**Computed band gap and mean nearest-neighbour distance for films with (11-20) faces**

Below are 11 films with (11-20) faces with their band gap and mean nearest-neighbour distance. All values were calculated with LDA using SIESTA.

| crystal | crystal structure | film | band gap (eV) | mean nearest-neighbour distance (Å) |
|---|---|---|---|---|
| InSb(11-20) | wurtzite | 9.2 Å | 1.07 | 2.790 |
| InAgAu(11-20) | R3m | 4.7 Å | 0.00 | 2.760 |
| AuSn(11-20) | NiAs type | 4.3 Å | 0.00 | 2.738 |
| GaInBiSb(11-20) | R3m | 4.5 Å | 0.94 | 2.686 |
| MgCdTeS(11-20) | R3m | 8.6 Å | 1.92 | 2.506 |
| NaTlF2(11-20) | R-3m | 5.2 Å | 2.30 | 2.330 |
| Li2S(11-20) | P6_3/mmc | 7.8 Å | 3.26 | 2.296 |
| GeSn2C(11-20) | R3m | 7.8 Å | 0.15 | 2.280 |
| NiS(11-20) | NiAs type | 5.1 Å | 0.00 | 2.203 |
| In2CO(11-20) | P-6m2 | 5.8 Å | 0.00 | 2.175 |
| NbVC(11-20) | P3m1 | 6.1 Å | 0.00 | 2.002 |

Among these, InSb(11-20) has the largest mean nearest-neighbour distance (2.790 Å) and NbVC(11-20) has the smallest mean nearest-neighbour distance (2.002 Å). Knowing the band gap of a crystal here doesn't tell you much about its mean nearest-neighbour distance.